### Point defects in crystals that contain niobium: calculated substitution energy, distance to the site's neighbours and change in volume per atom

For 16 point defects in crystals that contain niobium, the substitution energy, distance to the site's neighbours and change in volume per atom given below were obtained from PBEsol calculations performed with VASP.

```
crystal    crystal structure                      defect  substitution energy (eV)  mean distance to neighbours (Å)  change in volume (%)
NbAsO5                P4/nmm  Mo-doped, cell of 28 atoms                      -1.9                             1.78                 1.540
ScNbSi2O8              I-4m2  Ta-doped, cell of 48 atoms                      -0.7                             2.11                 0.009
YNbO4                   C2/c  Ta-doped, cell of 24 atoms                      -0.4                             1.91                 0.039
TaNbAl6                 C2/m  Ga-doped, cell of 24 atoms                       0.0                             2.81                -0.040
NbSi2                 P6_422  Zr-doped, cell of 27 atoms                       0.1                             2.74                 1.308
TaNbCr4                F-43m  Zr-doped, cell of 24 atoms                       0.2                             2.90                 1.036
TaNbCo4                F-43m  Zn-doped, cell of 24 atoms                       0.3                             2.38                 1.051
Nb3CN2                 P-6m2   W-doped, cell of 24 atoms                       0.5                             2.20                -0.677
TiNbAl6                 Cmmm   V-doped, cell of 32 atoms                       0.6                             2.78                -1.027
Nb6As5P                   C2  Ge-doped, cell of 36 atoms                       0.9                             2.63                 0.021
NbSnS2              P6_3/mmc  Mn-doped, cell of 32 atoms                       1.1                             2.54                -2.271
TiNbC2                  R-3m   P-doped, cell of 28 atoms                       1.1                             2.36                 3.270
Nb2PC               P6_3/mmc  Mo-doped, cell of 32 atoms                       1.3                             2.17                -0.464
Li2NbAsO6                 R3   W-doped, cell of 40 atoms                       2.4                             1.95                 0.964
TaNbO5                Pmc2_1  Cl-doped, cell of 28 atoms                       2.9                             2.59                 4.263
ZrNbO4                 P-4m2  Ta-doped, cell of 24 atoms                       3.1                             1.93                -0.438
```

The largest distance to the site's neighbours in the table is that of Zr-doped TaNbCr4, at 2.90 Å, whereas Mo-doped NbAsO5, at 1.78 Å, has the smallest. In the present data, the distance to the site's neighbours gives no reliable indication of the change in volume per atom. The mean distance to the site's neighbours is 2.04 Å for the 6 crystals that contain oxygen and 2.55 Å for the rest of the set.

Each defect is taken to be neutral, and the energies refer to atoms added or removed by exchange with the pure elements.